The table below lists the formation energy and elastic constant C13 of 9 crystals of space group I-4 that contain arsenic, calculated with PET-OMat-S in UPET 0.3.1. The mean atomic mass was not a result of the calculations. It follows from the formula.

| crystal | formation energy (eV/atom) | C13 (GPa) | mean atomic mass (u) |
|---|---|---|---|
| Al4SbAsP2 | -0.443 | 51.7 | 45.82 |
| Cd2GePbAs4 | -0.024 | 36.9 | 100.54 |
| MgSi2GeAs4 | -0.054 | 39.8 | 56.60 |
| AlGa4As5 | -0.360 | 42.4 | 68.05 |
| Hg2GeSnAs4 | 0.020 | 42.6 | 111.53 |
| Ga5As4P | -0.346 | 44.3 | 67.93 |
| Be2GeSnAs4 | -0.172 | 41.7 | 63.63 |
| Al5AsP4 | -0.598 | 58.7 | 33.37 |
| Zn2GeSnAs4 | -0.165 | 40.0 | 77.72 |

The elastic constant C13 ranged from 36.9 GPa for Cd2GePbAs4 to 58.7 GPa for Al5AsP4. The formation energy and the elastic constant C13 mostly moved in opposite directions: where the formation energy was higher, the elastic constant C13 was usually lower. An exception to this was found in Hg2GeSnAs4 compared with Zn2GeSnAs4: 0.020 eV/atom against -0.165 eV/atom for the formation energy, which is higher for Hg2GeSnAs4, but 42.6 GPa against 40.0 GPa for the elastic constant C13, which is higher for Hg2GeSnAs4. We split the table into the 3 crystals that contain phosphorus and the rest. Their mean elastic constants C13 were 51.6 GPa and 40.6 GPa.

It was not shown by these calculations that all the crystals can be made. Some of them are only on paper.